**Crystals of three elements: calculated effective electron mass, effective hole mass and minimum direct gap**

We calculated the effective electron mass, effective hole mass and minimum direct gap of 6 crystals of three elements with SCAN in GPAW. The results are collected in the table below. Before these calculations, the structures had been relaxed with r2SCAN+rVV10, which is a different method. The mean atomic mass follows from the chemical formula alone, so it is not a calculated result.

| crystal | structure | electron mass (mₑ) | hole mass (mₑ) | minimum direct gap (eV) | mean atomic mass (u) |
|---|---|---|---|---|---|
| Ge3SnO6 | R3 | 1.330 | 0.9 | 3.59 | 43.26 |
| SnPb3O6 | R3 | 0.795 | 1.2 | 2.43 | 83.63 |
| Si3SnO6 | R3 | 1.386 | 0.5 | 2.25 | 29.90 |
| Ge4TeSe3 | Pm | 0.277 | 0.4 | 0.92 | 81.88 |
| Ge2TeSe | Pmc2_1 | 0.224 | 0.5 | 0.84 | 87.96 |
| GeSnS2 | P4mm | 0.330 | 0.3 | 0.64 | 63.86 |

In general, the minimum direct gap is larger where the effective hole mass is larger, although there are exceptions. The tendency does not hold for SnPb3O6 and Ge3SnO6. For SnPb3O6, the effective hole mass is 1.2 mₑ and the minimum direct gap is 2.43 eV. For Ge3SnO6, they are 0.9 mₑ and 3.59 eV. So SnPb3O6 has the larger effective hole mass but the smaller minimum direct gap.